Listed here are 12 crystals that contain oxygen with their maximum zone-centre phonon frequency without LO shift and elastic constant C11. The values come from calculations with MACE-MPA-0, run in MACE.

| crystal | max. phonon at Γ, no LO shift (cm⁻¹) | C11 (GPa) |
|---|---|---|
| Th2PIO2 (P4mm) | 464.3 | 155.5 |
| La2MoN2O2 (P-6m2) | 490.4 | 188.9 |
| KGdCo2O6 (P4/mmm) | 495.6 | 200.8 |
| Gd2AsO2 (I4/mmm) | 523.6 | 146.8 |
| CdCo7O8 (P3m1) | 530.2 | 206.3 |
| Ba2ZnSeO6 (Fm-3m) | 558.5 | 124.9 |
| CaBiAsO6 (P312) | 610.7 | 226.8 |
| La2CdMoO6 (R-3) | 636.4 | 191.4 |
| Zr2AuBiO6 (P4/mmm) | 686.2 | 263.0 |
| Al2GeSnO6 (R3) | 708.0 | 290.2 |
| ZrTi2Pb3O9 (P-3m1) | 798.6 | 228.8 |
| LuAl2BiO6 (Fm-3m) | 835.0 | 332.6 |

- Crystals with a higher maximum zone-centre phonon frequency without LO shift tend to have a higher elastic constant C11 as well.
- Against the trend, Ba2ZnSeO6 combines a higher maximum zone-centre phonon frequency without LO shift than La2MoN2O2 (558.5 cm⁻¹ versus 490.4 cm⁻¹) with a lower elastic constant C11 (124.9 GPa versus 188.9 GPa).
- Among the 3 crystals that contain bismuth, the elastic constant C11 averages 274.1 GPa. The remaining crystals average 192.6 GPa.
- The elastic constant C11 ranges from 124.9 GPa for Ba2ZnSeO6 to 332.6 GPa for LuAl2BiO6.